The table lists the formation energy and minimum direct gap of 13 crystals that contain magnesium, calculated with PBEsol in Quantum ESPRESSO. Mean atomic mass is determined by the formula and was not calculated.

```
crystal            formation energy (eV/atom)  mean atomic mass (u)  minimum direct gap (eV)
Mg4ZnCdO6 (P-3m1)                      -2.233                    31                     2.21
Mg4Ta2O9 (P-3c1)                       -2.904                    40                     4.29
Mg2Ge3O8 (C2/m)                        -2.107                    30                     3.60
Mg2SiGeN4 (Pc)                         -1.004                    26                     3.63
Mg2SiSnN4 (I-4)                        -0.847                    31                     2.42
Mg5TeSe4 (I-4m2)                       -1.122                    57                     1.97
RbMg4ScAs4 (P2/m)                      -0.670                    53                     0.53
MgZn4O5 (R-3m)                         -1.648                    37                     1.37
MgZnCd2Se4 (P3m1)                      -0.728                    79                     0.92
Mg7Se6S (Imm2)                         -1.238                    48                     2.53
Ca2MgSO6 (Fm-3m)                       -2.308                    23                     2.91
Na2Mg2SbAs (Pmma)                      -0.563                    49                     1.00
Mg3VN3 (Cmcm)                          -0.917                    24                     0.52
```

A larger minimum direct gap generally goes with a lower formation energy. An exception is Mg2SiGeN4. With a larger minimum direct gap than Mg4ZnCdO6 (3.63 eV and 2.21 eV), it has the higher formation energy (-1.004 eV/atom and -2.233 eV/atom). Likewise, the minimum direct gap of Mg2SiSnN4 is larger than that of MgZn4O5 (2.42 eV against 1.37 eV), but its formation energy, at -0.847 eV/atom, is higher than that of MgZn4O5 (-1.648 eV/atom). Mg2Ge3O8 and Mg2SiGeN4 are close in minimum direct gap, at 3.60 eV and 3.63 eV, yet well apart in formation energy, at -2.107 eV/atom and -1.004 eV/atom. No crystal in the table exceeds the minimum direct gap of Mg4Ta2O9, which is 4.29 eV. None falls below that of Mg3VN3, which is 0.52 eV.